### Table of formation energy and mean nearest-neighbour distance for crystals that contain silver

We calculated formation energy and mean nearest-neighbour distance for 14 crystals that contain silver. The method was PBEsol. The program was Quantum ESPRESSO 7.5. The results are listed below. The column of mean atomic mass comes from the chemical formula alone.

```
crystal                formation energy (eV/atom)  mean nearest-neighbour distance (Å)  mean atomic mass (u)
Sc2AgGeN4 (P-6m2)                          -0.652                                2.032                 40.80
BaHfAg2O4 (C2/m)                           -2.017                                2.100                 74.44
Hf2AgN3 (R-3m)                             -1.317                                2.120                 84.48
ScAg3C (Pm-3m)                              0.551                                2.328                 76.12
MgAgN (half-Heusler)                        0.170                                2.358                 48.73
In3Ni6CuAg2 (P-6m2)                         0.095                                2.518                 81.33
Al2CuAg2 (I4/mmm)                          -0.134                                2.641                 66.65
NiAg (NiAs type)                            0.293                                2.670                 83.28
Mg3CuAg4 (C222)                            -0.147                                2.747                 70.99
AgAu2Sb (Amm2)                              0.019                                2.848                155.89
AgAu (Pm)                                  -0.045                                2.852                152.42
HfAgSn (half-Heusler)                       0.188                                2.853                135.02
K2TiAg2Te4 (P4_2/mcm)                      -0.656                                2.887                 94.69
Ag3Sb (Pmm2)                                0.072                                2.900                111.34
```

Crystals with a higher mean atomic mass mostly have a larger mean nearest-neighbour distance as well. Hf2AgN3 and Mg3CuAg4 run against this tendency. The mean atomic mass of Hf2AgN3 is higher, at 84.48 u against 70.99 u. Yet its mean nearest-neighbour distance is smaller, at 2.120 Å against 2.747 Å. Hf2AgN3 and NiAg have nearly the same mean atomic mass, 84.48 u and 83.28 u. Their mean nearest-neighbour distances differ clearly, at 2.120 Å and 2.670 Å. The mean nearest-neighbour distance ranges from 2.032 Å for Sc2AgGeN4 to 2.900 Å for Ag3Sb.